A table of lattice parameter c, mean nearest-neighbour distance and formation energy for crystals of space group Ccce

The following table collects lattice parameter c, mean nearest-neighbour distance and formation energy for 12 crystals of space group Ccce. These are calculated values, obtained with PET-OMAD-S using UPET.

| crystal | c (Å) | mean nearest-neighbour distance (Å) | formation energy (eV/atom) |
|---|---|---|---|
| Al4Pt | 5.54 | 2.5271 | -0.365 |
| PtSn4 | 6.40 | 2.7857 | -0.332 |
| IrSn4 | 6.30 | 2.7423 | -0.242 |
| PdPb4 | 6.64 | 2.8736 | -0.126 |
| In4Au | 6.39 | 2.8283 | -0.120 |
| AuSn4 | 6.50 | 2.8577 | -0.114 |
| PdSi4 | 5.49 | 2.4366 | -0.111 |
| PtPb4 | 6.67 | 2.8857 | -0.108 |
| AgSn4 | 6.45 | 2.8508 | -0.006 |
| AuBi4 | 6.74 | 2.9797 | 0.009 |
| ZnAl4 | 5.59 | 2.5333 | 0.115 |
| CuSi4 | 5.33 | 2.4229 | 0.175 |

- Crystals with a larger mean nearest-neighbour distance tend to have a larger lattice parameter c as well.
- We should not read too much into this tendency. For In4Au the mean nearest-neighbour distance is 2.8283 Å and for PtSn4 it is 2.7857 Å, so In4Au has the larger mean nearest-neighbour distance. Its lattice parameter c, however, is smaller, at 6.39 Å against 6.40 Å.
- The mean nearest-neighbour distance of AuBi4, 2.9797 Å, is the largest in the table, while that of CuSi4, 2.4229 Å, is the smallest.